### Table: shear modulus, elastic constant C11 and elastic constant C33 of crystals that contain selenium

We look at 14 crystals that contain selenium. Their shear modulus, elastic constant C11 and elastic constant C33 were calculated with PET-MAD-S 1.6. The code was UPET 0.3.1.

```
crystal              shear modulus (GPa)  C11 (GPa)  C33 (GPa)
YNbSeN2 (P-6m2)                    50.25        221        245
CaGe3Se2S2 (P4/mmm)                37.92        158        161
Ge2SeS (P4/mmm)                    35.31        103        154
Zn2TeSe (R-3m)                     34.06        112        117
Zn3Be2Se4S (I-4m2)                 39.67        127        107
Mg2Zn2TeSe3 (P3m1)                 20.27         76         96
CdPbSe2 (R-3m)                     23.74         87         86
TiZnCu2Se4 (I-42m)                 18.18         83         83
ScBSe3 (R-3c)                      32.38        125         77
Zn2AlAgSe4 (I-42m)                 22.79         78         75
Mg6Se5S (P3m1)                     17.47         75         73
Cd3SeS2 (I-4m2)                    14.64         82         66
Mg5HgTe4Se2 (P3m1)                 13.23         58         65
Mg3Te2Se (I-4m2)                   14.78         62         51
```

Crystals with a higher elastic constant C11 mostly have a higher shear modulus as well. Compare TiZnCu2Se4 with Zn2AlAgSe4. TiZnCu2Se4 has the higher elastic constant C11: 83 GPa against 78 GPa. Its shear modulus is lower, though: 18.18 GPa against 22.79 GPa. The highest shear modulus in the table belongs to YNbSeN2. The lowest belongs to Mg5HgTe4Se2.